Density of states near the Fermi level and degree of spin polarisation near the Fermi level computed for crystals with the cubic perovskite structure

7 crystals with the cubic perovskite structure were calculated with r2SCAN+rVV10 in VASP 6.6.1. The table gives their density of states near the Fermi level and degree of spin polarisation near the Fermi level. The crystal structures had been relaxed with PBEsol before these calculations. Unlike the other columns, mean atomic mass follows directly from the formula.

| crystal | DOS within 0.2 eV of the Fermi level (states/eV per atom) | mean atomic mass (u) | degree of spin polarisation (%) |
|---|---|---|---|
| VPbSe3 | 0.8 | 99 | 71 |
| NdIrO3 | 1.3 | 77 | 76 |
| VPbO3 | 0.3 | 61 | 99 |
| NdNiO3 | 1.4 | 50 | 95 |
| NdMnO3 | 1.4 | 49 | 100 |
| NdCrO3 | 1.5 | 49 | 100 |
| NdVO3 | 1.4 | 49 | 100 |

The density of states near the Fermi level is highest for NdCrO3 at 1.5 states/eV per atom and lowest for VPbO3 at 0.3 states/eV per atom. Crystals with a higher mean atomic mass mostly have a lower density of states near the Fermi level. The trend breaks for VPbSe3 and VPbO3. Although the mean atomic mass of VPbSe3 is higher, at 99 u against 61 u, its density of states near the Fermi level of 0.8 states/eV per atom is higher than the 0.3 states/eV per atom of VPbO3. 3 entries contain vanadium. Their density of states near the Fermi level averages 0.8 states/eV per atom, compared with 1.4 states/eV per atom for the others.